### Table of density of states near the Fermi level and maximum shift of a host atom for point defects in crystals that contain molybdenum

For 7 point defects in crystals that contain molybdenum I have put together the density of states near the Fermi level and maximum shift of a host atom below. None of these numbers are measured. They come from rev-vdW-DF2 calculations run in VASP 6.6.1.

\begin{tabular}{lrrrr}
\hline
crystal & crystal structure & defect & DOS within 0.4 eV of the Fermi level (states/eV per atom) & max. shift of a host atom (Å) \\
\hline
TiMoSe2S2 & P3m1 & Se vacancy (next to 3 Mo), cell of 23 atoms & 0.4 & 0.05 \\
TiMoTe2S2 & P-6m2 & Te-on-Ti antisite, cell of 24 atoms & 0.5 & 0.19 \\
Nb2WMoS8 & Pmm2 & Mo-on-S antisite (site 4 of 4), cell of 24 atoms & 0.5 & 0.19 \\
HfMoTeSe3 & P3m1 & Te-on-Mo antisite, cell of 24 atoms & 0.6 & 0.24 \\
NbMoSe3S & P3m1 & Mo-on-Se antisite (site 3 of 3), cell of 24 atoms & 0.3 & 0.30 \\
Mo2Sn2Se7S & P3m1 & Se vacancy (site 2 of 7), cell of 35 atoms & 0.5 & 1.64 \\
TiWMo2Te8 & P3m1 & Te vacancy (site 8 of 8), cell of 35 atoms & 0.4 & 1.76 \\
\hline
\end{tabular}

If you sort the crystals by density of states near the Fermi level, the maximum shift of a host atom jumps around without any clear trend. The maximum shift of a host atom ranges from 0.05 Å for the Se vacancy in TiMoSe2S2 up to 1.76 Å for the Te vacancy in TiWMo2Te8.